Below are 11 copper-doped crystals with their maximum atomic spin moment and change in volume per atom. The values come from PBE calculations run in VASP.

```
crystal     crystal structure                                                               defect  max. spin moment of an atom (μB)  change in volume (%)
Li3FeN2                  Ibam                                           Cu-doped, cell of 24 atoms                              1.01                 1.544
Mg4SiGeO8                Ima2                                           Cu-doped, cell of 28 atoms                              0.61                 0.651
CoCO3                    R-3c                                           Cu-doped, cell of 40 atoms                              2.63                 0.051
Mg2SnO4                  Imma                                           Cu-doped, cell of 28 atoms                              0.60                 0.029
Mg5ZnO6                  P2/m                                           Cu-doped, cell of 48 atoms                              0.59                -0.100
Mg3ZnO4                  C2/m                                           Cu-doped, cell of 32 atoms                              0.59                -0.103
Na2ZnGeO4                C2/m                                           Cu-doped, cell of 32 atoms                              0.58                -0.184
Mg2ZnCdS4               I-42m  Cu-doped, +1.2% biaxial strain in the (001) plane, cell of 32 atoms                              0.38                -0.362
CdSiN2                    R3m                                           Cu-doped, cell of 28 atoms                              0.35                -1.366
MgZn2CdO4                  Pm                                           Cu-doped, cell of 32 atoms                              0.57                -2.232
MgZn3Cd2O6                 R3                                           Cu-doped, cell of 24 atoms                              0.59                -2.780
```

In most pairs of crystals, the one with the larger maximum atomic spin moment also has the larger change in volume per atom. Cu-doped MgZn3Cd2O6 and Cu-doped Mg2ZnCdS4 go against this. Although Cu-doped MgZn3Cd2O6 has the larger maximum atomic spin moment of the two (0.59 μB and 0.38 μB), its change in volume per atom of -2.780 % is smaller than the -0.362 % of Cu-doped Mg2ZnCdS4. Cu-doped Na2ZnGeO4 and Cu-doped MgZn2CdO4 have nearly the same maximum atomic spin moment, 0.58 μB and 0.57 μB, but clearly different changes in volume per atom: -0.184 % and -2.232 %.